**Crystals of three elements: formation energy and volume per atom**

For 8 crystals of three elements, the formation energy and volume per atom were computed at the SevenNet-0 level with SevenNet 0.13.0. The results are collected in the table. The mean atomic mass is not a result of the calculations but follows directly from the formula.

<table>
<tr><th>crystal</th><th>formation energy (eV/atom)</th><th>volume per atom (Å³)</th><th>mean atomic mass (u)</th></tr>
<tr><td>Sc3AlN4 (P4/mmm)</td><td>−1.71</td><td>10.81</td><td>27.23</td></tr>
<tr><td>CaNbO3 (R-3c)</td><td>−2.75</td><td>12.81</td><td>36.20</td></tr>
<tr><td>Zr4HfO10 (I4/m)</td><td>−3.35</td><td>11.28</td><td>46.89</td></tr>
<tr><td>V2CrFe (P4/mmm)</td><td>−0.21</td><td>11.88</td><td>52.43</td></tr>
<tr><td>CsBiF6 (R-3)</td><td>−2.21</td><td>20.76</td><td>56.98</td></tr>
<tr><td>AlCu6Sn (Pmm2)</td><td>−0.09</td><td>13.43</td><td>65.87</td></tr>
<tr><td>Al2NiPt (I4/mmm)</td><td>−0.83</td><td>13.42</td><td>76.93</td></tr>
<tr><td>Lu5Sc3Te (P-62m)</td><td>−0.27</td><td>26.95</td><td>126.37</td></tr>
</table>

The volume per atom ranges from 10.81 Å³ for Sc3AlN4 to 26.95 Å³ for Lu5Sc3Te. Where the mean atomic mass is higher, the volume per atom is, as a rule, larger too. Against this trend, the volume per atom of Al2NiPt (13.42 Å³) is smaller than that of CsBiF6 (20.76 Å³), even though the mean atomic mass of Al2NiPt (76.93 u) is higher than that of CsBiF6 (56.98 u).